**Formation energy, minimum optical phonon frequency, longitudinal speed of sound and Debye temperature of crystals of space group P2_1/m**

Using UPET, the formation energy, minimum optical phonon frequency, longitudinal speed of sound and Debye temperature of the 20 crystals of space group P2_1/m collected in this table were computed with PET-MAD-S 1.6.

| crystal | formation energy (eV/atom) | min. optical phonon at Γ (cm⁻¹) | longitudinal speed of sound (km/s) | elastic Debye temperature (K) |
|---|---|---|---|---|
| CdSb2 | 0.0526 | 47 | 3.0 | 178.1 |
| SrAgBiSe3 | -0.9831 | 34 | 3.2 | 191.8 |
| CuAg2Sn | 0.0684 | 62 | 3.5 | 195.4 |
| In6Se7 | -0.6459 | 22 | 3.3 | 198.8 |
| NbMoTe3 | -0.3280 | 65 | 3.6 | 232.6 |
| Ba2ZnAsN | -0.9717 | 58 | 3.8 | 241.9 |
| In2AsP | -0.2577 | 40 | 4.2 | 256.2 |
| CaPbF4 | -3.3923 | 57 | 3.6 | 258.8 |
| Hf2SiSn | -0.5438 | 81 | 4.3 | 293.7 |
| Al2CuAu | -0.2228 | 60 | 4.3 | 294.0 |
| PdPtSiGe | -0.5245 | 62 | 4.5 | 316.5 |
| TiPdSi2 | -0.4627 | 75 | 5.3 | 318.7 |
| HfTiGe2 | -0.6445 | 82 | 4.7 | 337.9 |
| PdPtSi2 | -0.6146 | 58 | 5.0 | 356.7 |
| PtIrSi2 | -0.7701 | 63 | 4.9 | 374.8 |
| TiIrSi2 | -0.6418 | 90 | 5.5 | 392.9 |
| Al2AsP | -0.3557 | 54 | 6.5 | 425.2 |
| Ti2AlCu | -0.2029 | 120 | 5.9 | 426.1 |
| ZrTi3Si4 | -0.8239 | 128 | 7.5 | 590.4 |
| TiNbSi4 | -0.5083 | 149 | 7.4 | 594.1 |

There is a general tendency for the longitudinal speed of sound to be higher where the minimum optical phonon frequency is higher. One deviation concerns Hf2SiSn and Al2AsP, where the minimum optical phonon frequency is higher for Hf2SiSn (81 cm⁻¹, compared with 54 cm⁻¹ for Al2AsP) but the longitudinal speed of sound of Hf2SiSn (4.3 km/s) is lower than that of Al2AsP (6.5 km/s). A further counterexample is given by NbMoTe3 relative to PdPtSi2. Here the higher minimum optical phonon frequency belongs to NbMoTe3 (65 cm⁻¹ vs. 58 cm⁻¹), and yet NbMoTe3 has a lower longitudinal speed of sound, 3.6 km/s as opposed to 5.0 km/s. The lowest minimum optical phonon frequency is found for In6Se7 (22 cm⁻¹), the highest minimum optical phonon frequency for TiNbSi4 (149 cm⁻¹). Whether each of these crystals can actually be made is not shown by such calculations. Some are known only on paper.